# Crystals of two elements and their Poisson's ratio, density and elastic constant C11

This table collects calculated Poisson's ratio, density and elastic constant C11 for 10 crystals of two elements, obtained with PBE as implemented in the unnamed plane-wave code.

\begin{tabular}{lrrr}
\hline
crystal & Poisson's ratio & density (g/cm³) & C11 (GPa) \\
\hline
TaN (rock salt) & 0.3547 & 15.03 & 706 \\
SiC (R3m) & 0.1622 & 3.17 & 483 \\
ZrO2 (P4\_2/mnm) & 0.2956 & 5.22 & 240 \\
CaCu5 (P6/mmm) & 0.3053 & 6.46 & 133 \\
InAs (rock salt) & 0.3206 & 6.64 & 129 \\
BaF2 (fluorite) & 0.3069 & 4.78 & 87 \\
Ge3As4 (P-43m) & 0.2507 & 5.11 & 78 \\
CdSe (wurtzite) & 0.3517 & 5.34 & 65 \\
MgPb (R-3m) & 0.3357 & 7.14 & 56 \\
GeO2 (P4\_12\_12) & 0.0681 & 3.66 & 46 \\
\hline
\end{tabular}

For density, the extremes are TaN with 15.03 g/cm³ and SiC with 3.17 g/cm³. There is a tendency for the Poisson's ratio to be higher where the density is higher. This does not hold for ZrO2 and BaF2. The density of ZrO2 is higher (5.22 g/cm³ against 4.78 g/cm³), while its Poisson's ratio is lower (0.2956 against 0.3069). PBE usually gives volumes slightly larger than measured, and so densities slightly too low.